The following table gives the isotopically pure lattice thermal conductivity at 300 K, minimum optical phonon frequency and elastic constant C11 for 7 crystals with the antifluorite structure. These values come from PBEsol calculations carried out in Quantum ESPRESSO.

\begin{tabular}{lrrr}
\hline
crystal & lattice thermal conductivity at 300 K, single isotopes (W/(m K)) & min. optical phonon at Γ (cm⁻¹) & C11 (GPa) \\
\hline
Rb2Se & 2.00 & 77.76 & 26.7 \\
Na2S & 5.74 & 188.70 & 55.4 \\
Li2Te & 9.18 & 258.58 & 48.1 \\
Mg2Si & 11.11 & 259.53 & 119.3 \\
Li2Se & 11.97 & 286.26 & 68.9 \\
Li2S & 13.86 & 335.00 & 85.8 \\
Li2O & 20.36 & 442.86 & 209.4 \\
\hline
\end{tabular}

Of the crystals in the table, Li2O has the highest isotopically pure lattice thermal conductivity at 300 K (20.36 W/(m K)) and Rb2Se the lowest isotopically pure lattice thermal conductivity at 300 K (2.00 W/(m K)). The ranking by minimum optical phonon frequency coincides with the ranking by isotopically pure lattice thermal conductivity at 300 K for every crystal in the table. For the 4 crystals that contain lithium, the mean isotopically pure lattice thermal conductivity at 300 K is 13.84 W/(m K). The remaining crystals average 6.28 W/(m K). Going down the group (Li2O 20.36 W/(m K), Li2S 13.86 W/(m K), Li2Se 11.97 W/(m K), Li2Te 9.18 W/(m K)), the isotopically pure lattice thermal conductivity at 300 K decreases at every step.